We calculated the band gap, bulk modulus and shear modulus of 9 crystals that contain germanium with rVV10, using the unnamed code. The results are collected in the table.

| crystal | structure | band gap (eV) | bulk modulus (GPa) | shear modulus (GPa) |
|---|---|---|---|---|
| GePbC2 | P-6m2 | 0.000 | 56 | 29.0 |
| Sc2Ge2Se3S2 | P-3m1 | 0.870 | 44 | 24.1 |
| SiGe3S8 | I-42m | 0.747 | 35 | 17.9 |
| GeSnTe | P2_1/m | 0.000 | 34 | 15.5 |
| Ge7SnSe8 | Cm | 0.791 | 29 | 14.7 |
| Ge2BrN | Pmn2_1 | 0.971 | 28 | 17.7 |
| GaInGe2Te6 | P312 | 0.000 | 28 | 12.7 |
| CdGe2I6 | P-3m1 | 1.766 | 20 | 9.3 |
| GeSnI4 | P2/m | 1.591 | 19 | 8.4 |

The shear modulus ranged from 8.4 GPa for GeSnI4 to 29.0 GPa for GePbC2. On the whole, the bulk modulus tended to be higher where the shear modulus was higher. The trend did not hold for Ge2BrN and Ge7SnSe8: Ge2BrN had the higher shear modulus (17.7 GPa, against 14.7 GPa for Ge7SnSe8), but its bulk modulus, 28 GPa, was lower than that of Ge7SnSe8, 29 GPa.